**Computed Young's modulus, density and volume per atom for crystals of two elements**

For 18 crystals of two elements, the table lists the Young's modulus, density and volume per atom as computed with r2SCAN+rVV10. I ran all calculations in VASP.

```
crystal,Young's modulus (GPa),density (g/cm³),volume per atom (Å³)
Al2Ru (I4/mmm),335,6.281,13.662
AlIr (CsCl type),296,13.622,13.361
SnO2 (fluorite),205,7.781,10.721
ZrNi3 (Cu3Au type),182,8.707,12.745
WO2 (P6_3/mmc),175,10.556,11.318
HC (P-3m1),169,1.712,6.313
ScSe (NiAs type),135,5.011,20.532
ScN (zinc blende),127,3.381,14.480
ScGa3 (Cu3Au type),117,6.314,16.709
Ag3Pd (P-6m2),111,10.883,16.404
WS2 (R3m),102,7.599,18.062
HfAg3 (Cu3Au type),76,11.396,18.290
Ag3Hg (Cu3Au type),73,12.069,18.030
GeTe (Pnma),59,6.185,26.880
GeH (P-3m1),47,3.595,17.005
CdS (zinc blende),44,4.772,25.135
HgS (zinc blende),37,7.485,25.806
HgS (P3_221),35,8.032,24.050
```

I find the highest Young's modulus for Al2Ru and the lowest for HgS (P3_221), at 335 GPa and 35 GPa respectively. A higher Young's modulus mostly goes along with a smaller volume per atom in this set. An exception is found for Al2Ru and HC: the Young's modulus of Al2Ru is higher (335 GPa against 169 GPa), yet its volume per atom is larger (13.662 Å³ against 6.313 Å³). Averaged over the 3 crystals that contain mercury, the Young's modulus is 48 GPa. The remaining crystals average 145 GPa.